Scope: 10 crystals that contain oxygen. Quantities: band gaps. Method: PBE, run in FLEUR. Structural relaxation was done separately, with r2SCAN, prior to these calculations. Unlike the other columns, the mean atomic mass is fixed by the formula alone. Expect the PBE band gaps to be lower than measured ones, as is usual for this method.

| crystal | mean atomic mass (u) | band gap (eV) |
|---|---|---|
| PbTiO3 (P4mm) | 61 | 1.8 |
| HfO2 (Pbcn) | 70 | 4.8 |
| ZrHfO4 (P4/nbm) | 56 | 3.9 |
| BaTi2PbO6 (P4/mmm) | 54 | 1.9 |
| Ce3HfO8 (P4/mmm) | 61 | 1.9 |
| Ca2TiNbO6 (P4/mmm) | 32 | 0.0 |
| Cu2O (Pn-3m) | 48 | 0.5 |
| BaZr2PbO6 (Amm2) | 62 | 3.5 |
| KScNb2O6 (P4/mmm) | 37 | 0.0 |
| WMoO6 (Fm-3m) | 47 | 0.2 |

Crystals with a larger band gap mostly have a higher mean atomic mass as well. ZrHfO4 departs from the tendency relative to PbTiO3: a larger band gap (3.9 eV against 1.8 eV) with a lower mean atomic mass (56 u against 61 u). For the 3 crystals that contain hafnium, the mean band gap is 3.5 eV, compared with 1.1 eV for the others.